Maximum gap near the Fermi level and change in volume per atom of point defects in crystals that contain aluminium, calculated values

Here are the maximum gap near the Fermi level and change in volume per atom of 21 point defects in crystals that contain aluminium. None of these values is taken from experiment: each comes from my own PBE calculation in GPAW.

```
crystal       crystal structure                                                                defect  max. gap near the Fermi level (eV)  change in volume (%)
Al2In2SbAs2P                 Pm                                                              12.5% Si                               0.293                -0.228
Al2GaBAs4                    Pm                                            Ge-doped, cell of 32 atoms                               0.346                 3.402
Al4SbAsP2                 P-42m                                            Ge-doped, cell of 32 atoms                               0.377                 0.991
Ga3AlAs4                   Amm2                                                              6.25% Si                               0.404                -0.104
AlIn2As2P                    Cm                                                              16.7% Si                               0.435                 0.514
Al2Ga3As5                   R3m                                            Si-doped, cell of 30 atoms                               0.498                -0.124
Al3Ga4As7                    Cm                                            Si-doped, cell of 28 atoms                               0.562                 0.512
Al3InAs4                  P-43m                                            Sn-doped, cell of 32 atoms                               0.668                 1.756
BaAlSiH                    P3m1  Zn-doped, +0.5% biaxial strain in the (0001) plane, cell of 36 atoms                               0.700                -0.314
GaAlAs2                      Cm                                                              16.7% Si                               0.717                -0.473
AlGaS3                     C2/m                                                              16.7% Ge                               0.892                 0.836
Al5GaAs6                     Cm                                            Ge-doped, cell of 36 atoms                               0.930                 0.291
Al2GaAs2P                  P3m1                                            Ge-doped, cell of 24 atoms                               0.935                 0.431
AlInP2                    P-4m2                                                              6.25% Ge                               1.168                 0.959
Na3AlP2                    Ibam                                                                25% Te                               1.194                10.808
InAlN2                     P3m1                                            Sc-doped, cell of 36 atoms                               1.236                -0.614
AlAs                   wurtzite                                                              6.25% Si                               1.263                -0.042
Al2AsP                    P-4m2                                                                 10% S                               1.323                -0.369
Al5AsP4                     I-4                                            Te-doped, cell of 40 atoms                               1.490                 0.796
AlP                       I-4m2   As-doped, −0.8% biaxial strain in the (001) plane, cell of 54 atoms                               1.530                 0.280
AlN                    wurtzite                                             P-doped, cell of 36 atoms                               3.018                 4.101
```

I looked for a connection between the change in volume per atom and the maximum gap near the Fermi level but see none that is clear.